Crystals that contain vanadium, calculated density, maximum atomic spin moment and mean nearest-neighbour distance

This page collects calculated density, maximum atomic spin moment and mean nearest-neighbour distance for 14 crystals that contain vanadium. The calculations used r2SCAN in VASP 6.6.1. The mean atomic mass is not a calculated result. It follows from the formula.

| crystal | mean atomic mass (u) | density (g/cm³) | max. spin moment of an atom (μB) | mean nearest-neighbour distance (Å) |
|---|---|---|---|---|
| LiV2O4 (spinel) | 24.69 | 4.114 | 1.42 | 1.9429 |
| TiVO4 (I-4m2) | 27.13 | 4.063 | 1.05 | 1.9165 |
| TiV3O8 (P2/m) | 27.39 | 4.563 | 1.31 | 1.9073 |
| VO2 (Fd-3m) | 27.65 | 4.082 | 1.03 | 1.9305 |
| VFeO4 (Cmcm) | 28.46 | 3.988 | 4.13 | 1.7547 |
| MgV2ZnO6 (Amm2) | 28.76 | 3.428 | 1.03 | 1.8234 |
| VFeO3 (R3c) | 30.96 | 5.143 | 3.88 | 1.9464 |
| HfTi2VO8 (C222) | 37.76 | 5.270 | 0.94 | 1.9469 |
| HfVO4 (Cmmm) | 48.90 | 7.302 | 1.02 | 1.9525 |
| Hf3VO8 (Cm) | 59.53 | 7.231 | 1.02 | 1.9275 |
| HfVW2O8 (P-4m2) | 60.43 | 8.352 | 1.87 | 1.9708 |
| Zr3V2MoSi3 (Amm2) | 61.75 | 6.126 | 1.71 | 2.6257 |
| V4W4Si3Sn (P-43m) | 95.17 | 8.837 | 1.70 | 2.5528 |
| VAu3 (Cu3Au type) | 160.46 | 15.548 | 2.68 | 2.8939 |

The mean nearest-neighbour distance tends to follow the density. Higher values of one mostly come with higher values of the other. Hf3VO8 breaks the pattern when set beside VFeO3. Its density is higher (7.231 g/cm³ against 5.143 g/cm³). Its mean nearest-neighbour distance, however, is smaller (1.9275 Å against 1.9464 Å). VAu3 has the largest mean nearest-neighbour distance here (2.8939 Å). VFeO4 has the smallest (1.7547 Å).